Calculated formation energy and volume per atom for 8 crystals that contain arsenic (LDA, the unnamed code). Mean atomic masses were taken from the formulae and are not outputs of the runs.

```
crystal,mean atomic mass (u),formation energy (eV/atom),volume per atom (Å³)
AlAs (wurtzite),50.95,-0.468,22.29
Ga5As3P2 (R3m),63.53,-0.350,21.00
LaFeAsO (P4/nmm),71.42,-2.002,16.24
LaFeAsS (P4/nmm),75.43,-1.098,18.61
In4AsP3 (P-43m),78.39,-0.206,25.36
GaAsTeSe2 (R3m),86.04,-0.252,22.54
LaFeAsSe (P4/nmm),87.16,-1.005,19.19
SrNiWAs2 (I-4m2),96.00,-0.466,18.97
```

Where the volume per atom is larger, the formation energy tends to be higher as well. Against the trend, AlAs has a formation energy of -0.468 eV/atom, lower than the -0.350 eV/atom of Ga5As3P2, even though its volume per atom of 22.29 Å³ is larger than the 21.00 Å³ of Ga5As3P2. Moving one element down its group gives LaFeAsO 16.24 Å³, LaFeAsS 18.61 Å³, LaFeAsSe 19.19 Å³, a rise in the volume per atom at every step. The largest volume per atom in the table is that of In4AsP3 (25.36 Å³), the smallest that of LaFeAsO (16.24 Å³). Taking only the 3 crystals that contain lanthanum gives a mean volume per atom of 18.01 Å³. All other entries give 22.03 Å³.